## Values of shear modulus and transverse speed of sound in a set of crystals that contain tungsten

Below are MACE-MPA-0 values of shear modulus and transverse speed of sound for 17 crystals that contain tungsten, all calculated with MACE.

| crystal | structure | shear modulus (GPa) | transverse speed of sound (km/s) |
|---|---|---|---|
| WPbO5 | Pm | 47.7 | 2.485 |
| HfWTe2Se2 | P2/m | 17.2 | 1.440 |
| TaW2B6 | R-3m | 155.2 | 3.492 |
| TaW | Cmmm | 95.2 | 2.310 |
| Ta2WB6 | R-3m | 185.8 | 3.878 |
| ReW3 | P4_2/mmc | 96.0 | 2.240 |
| TaWC2 | P4/mmm | 160.0 | 3.272 |
| NbW2MoC4 | Pmm2 | 172.8 | 3.825 |
| PtW3 | Pm-3n | 82.3 | 2.029 |
| ZrWN2 | P-6 | 56.1 | 2.275 |
| NbAl6W | Cmmm | 100.3 | 4.046 |
| NbW3 | P4/mmm | 126.9 | 2.798 |
| Ir2RuWO8 | Cmmm | 75.1 | 2.777 |
| Ta2WSi6 | C222 | 174.6 | 4.317 |
| HfTiWC | P-6m2 | 57.9 | 2.226 |
| AlGaW6 | Pm-3 | 137.1 | 2.925 |
| CoW4P | P4/mcc | 106.8 | 2.533 |

Values of transverse speed of sound range from 1.440 km/s for HfWTe2Se2 to 4.317 km/s for Ta2WSi6. Crystals with a higher shear modulus tend to have a higher transverse speed of sound as well. The trend does not hold for TaWC2 and NbAl6W, among others: TaWC2 has the higher shear modulus of the two (160.0 GPa against 100.3 GPa) but a lower transverse speed of sound (3.272 km/s against 4.046 km/s).